Computed with MACE-MPA-0 (MACE): distance to the site's neighbours and change in volume per atom for 9 point defects in crystals that contain sodium.

```
crystal    crystal structure                      defect  mean distance to neighbours (Å)  change in volume (%)
Na3Li3Bi2              P-6m2                    11.1% Zn                             3.05                   0.8
NaLaSeO                  R3m  As-doped, cell of 52 atoms                             2.88                   0.3
Na3N                  P6/mmm                     8.33% O                             2.54                  −0.2
Na3AsSe3                 R3c  Ge-doped, cell of 28 atoms                             2.45                   0.4
Na2IrO3                 C2/m                    16.7% Bi                             2.30                   3.6
Na2SiO3               Cmc2_1                    8.33% Zn                             2.21                  −1.3
NaLaO2              I4_1/amd  Mg-doped, cell of 32 atoms                             2.14                  −1.1
NaS                 P6_3/mmc   P-doped, cell of 32 atoms                             2.13                   1.3
NaNbO3                   R3c                     8.33% N                             1.81                   3.2
```

Na3Li3Bi2 with 11.1% Zn tops the table in distance to the site's neighbours with 3.05 Å, while NaNbO3 with 8.33% N sits at the bottom with 1.81 Å. Here the change in volume per atom and the distance to the site's neighbours look unrelated.